Electron affinity and minimum direct gap for a set of films with (11-20) faces that contain tellurium

Each of the 8 films with (11-20) faces that contain tellurium in the table was calculated with HSE06 using VASP 6.6.1, and the columns give their electron affinity and minimum direct gap. These calculations start from structures relaxed with PBEsol, not with the method used for the properties themselves.

| crystal | crystal structure | film | electron affinity (eV) | minimum direct gap (eV) |
|---|---|---|---|---|
| YInTeSe(11-20) | R3m | 8.4 Å | 2.99 | 1.7 |
| MgTe(11-20) | wurtzite | 20.5 Å | 3.05 | 3.4 |
| HgZnTe2(11-20) | R3m | 4.4 Å | 3.18 | 2.5 |
| Mg3Te2S(11-20) | P-3m1 | 8.0 Å | 3.50 | 1.9 |
| LiScTe2(11-20) | R3m | 6.9 Å | 3.76 | 2.0 |
| Ge2SnTe2Se(11-20) | P3m1 | 8.3 Å | 3.94 | 1.1 |
| HgTe(11-20) | wurtzite | 9.2 Å | 3.98 | 1.5 |
| Hg3Te2Se(11-20) | P3m1 | 9.0 Å | 4.22 | 1.2 |

On the whole, the minimum direct gap is smaller where the electron affinity is larger. An exception is found in HgZnTe2(11-20) and YInTeSe(11-20), where the crystal with the larger electron affinity, HgZnTe2(11-20) (3.18 eV against 2.99 eV), has the larger minimum direct gap, 2.5 eV against 1.7 eV.